For 10 crystals of space group P6_222, density, lattice parameter a and band gap were computed with AM05, using VASP, and are collected below.

```
crystal  density (g/cm³)  a (Å)  band gap (eV)
MoPb2               13.2  5.424           0.00
WC2                 13.3  4.057           0.00
MoC2                 7.8  4.041           0.00
TaAl2                7.9  4.966           0.00
MoSn2                9.7  5.170           0.20
SnO2                 3.7  6.000           1.99
GeO2                 3.5  5.391           3.30
TiO2                 2.2  5.721           3.37
SiO2                 2.4  5.094           5.70
CO2                  3.0  4.264           6.19
```

Among the 5 crystals that contain oxygen, the mean band gap comes to 4.11 eV, while the others have a mean of 0.04 eV. There is a general tendency for a higher density to come with a smaller band gap. An exception is MoSn2 against MoC2. Its density is higher (9.7 g/cm³ against 7.8 g/cm³), yet its band gap is larger (0.20 eV against 0.00 eV).

With AM05, calculated band gaps tend to come out smaller than measured values.